# Nitrogen interstitials: maximum atomic spin moment and gap between filled and empty levels

I ran LDA calculations in CP2K on 9 nitrogen interstitials, and the table below collects their maximum atomic spin moment and gap between filled and empty levels. Before these calculations, all structures were relaxed with PBEsol.

```
crystal    crystal structure                                                                     defect  max. spin moment of an atom (μB)  gap between filled and empty levels (eV)
ScGaInN3                Imm2  N interstitial, −2.4% biaxial strain in the (001) plane, cell of 31 atoms                              0.35                                     0.226
ScInN2                  P3m1                                           N interstitial, cell of 37 atoms                              0.36                                     0.265
Sc3GaInN5                 Cm                                           N interstitial, cell of 31 atoms                              0.38                                     0.174
Ge3N4                  I-43d                                           N interstitial, cell of 29 atoms                              0.45                                     0.000
Si3N4                 P6_3/m                                           N interstitial, cell of 29 atoms                              0.46                                     0.467
Ga2InN3                 P3m1                                           N interstitial, cell of 25 atoms                              0.49                                     0.000
GaAl3N4                   Pm                                           N interstitial, cell of 33 atoms                              0.62                                     0.233
MnS                     R-3m                                           N interstitial, cell of 29 atoms                              4.34                                     0.000
MnTe                  Cmc2_1                                           N interstitial, cell of 33 atoms                              4.52                                     0.520
```

There is no evident trend connecting the maximum atomic spin moment with the gap between filled and empty levels in these data.